Below are 11 point defects in crystals that contain indium with their distance to the site's neighbours and change in volume per atom. All values were calculated in the unnamed code at the HSEsol level.

| crystal | crystal structure | defect | mean distance to neighbours (Å) | change in volume (%) |
|---|---|---|---|---|
| In | I4/mmm | 12.5% Gd | 3.28 | -1.725 |
| InSb | Cmcm | Sn-doped, cell of 24 atoms | 3.01 | -0.439 |
| In2Ag | I4/mcm | Au-doped, cell of 24 atoms | 2.90 | -0.162 |
| InP | rock salt | Cl-doped, cell of 32 atoms | 2.85 | 1.128 |
| InAs | zinc blende | Cl-doped, cell of 32 atoms | 2.82 | 2.288 |
| In8As5N3 | I-4m2 | Te-doped, cell of 32 atoms | 2.75 | 1.754 |
| InCuTe2 | I-42d | Ag-doped, cell of 32 atoms | 2.73 | 1.376 |
| ScInPdPt | F-43m | Ge-doped, cell of 32 atoms | 2.71 | -1.012 |
| InNi | CsCl type | Al-doped, cell of 32 atoms | 2.54 | -1.183 |
| InCuSe2 | I-42d | Co-doped, cell of 40 atoms | 2.42 | -1.620 |
| InN | wurtzite | 6.25% Mn | 2.01 | -1.569 |

The change in volume per atom does not follow the distance to the site's neighbours in any obvious way across these crystals. In with 12.5% Gd has the largest distance to the site's neighbours, at 3.28 Å. InN with 6.25% Mn has the smallest, at 2.01 Å.